### Reading a table of elastic constant C44 and formation energy for crystals that contain manganese

Each row of the table is one of 16 crystals that contain manganese, and the columns give the elastic constant C44 and formation energy. These values were obtained by calculation with MACE-MPA-0 in MACE. Calculations like these do not tell us whether all of these crystals can actually be made. Some of them exist only on paper.

```
crystal	C44 (GPa)	formation energy (eV/atom)
MnFeNi2 (F-43m)	133	0.062
V2MnCoBi2 (R3m)	29	0.316
Li3LaMn2 (P6/mmm)	24	0.248
KMn2As2 (I4/mmm)	21	-0.347
MgMnSeS (R3m)	34	-0.880
Mn3Co5 (P3m1)	69	0.030
HfMn (CsCl type)	73	-0.185
MnFeNi9Pt (P4mm)	127	-0.087
Mn3Ga2Co6Si (I4/mmm)	149	-0.323
Mn4Bi3As (P-6m2)	42	0.104
Mn2Ni3Ag3 (P-4m2)	68	0.170
Mn2FeGe (F-43m)	122	-0.096
MnFeNi3Pt3 (P4mm)	119	-0.189
TaNbV3Mn (R3m)	86	-0.194
MnIrGe2 (P6/mmm)	52	-0.073
Mn3Zn2Al (P4/mmm)	112	-0.089
```

If you look for a link between formation energy and elastic constant C44 here, you will not find a clear one.